# Calculated Young's modulus and bulk modulus of crystals that contain cadmium

The Young's modulus and bulk modulus of 15 crystals that contain cadmium are listed in the table below. All values were calculated at the MACE-MPA-0 level with MACE.

```
crystal	structure	Young's modulus (GPa)	bulk modulus (GPa)
ZnCd2Te3	P3m1	36.44	37
MgCd	Pmma	42.79	39
MgZn4CdTe6	C2	44.98	42
Cd3Se2S	I-4m2	35.63	42
Cd5TeSeS3	Imm2	37.35	44
MgCdSeS	Pmm2	42.67	47
MgZnCd2SO3	Pm	47.21	50
BaCd3S4	Pm-3m	60.16	54
MgCdS2O8	Amm2	75.95	61
MgCd2CoO4	Cm	64.92	101
MgCdCuO3	Cm	68.11	103
ZnCdNiO3	Imm2	61.22	105
CdGeN2	R3m	104.18	116
ScAl2InCd2O8	Pm	113.68	146
MgHf2CdFe4Re4	P1	178.12	169
```

In most cases, the bulk modulus is higher where the Young's modulus is higher. Contrary to this tendency, MgCdS2O8 has a higher Young's modulus than ZnCdNiO3 (75.95 GPa against 61.22 GPa), while its bulk modulus is lower (61 GPa against 105 GPa). Averaged over the 3 crystals that contain selenium, the Young's modulus is 38.55 GPa. For the rest of the table, the average is 74.81 GPa. These calculations do not reveal whether each of the crystals can be produced. Several of them have so far been described only on paper.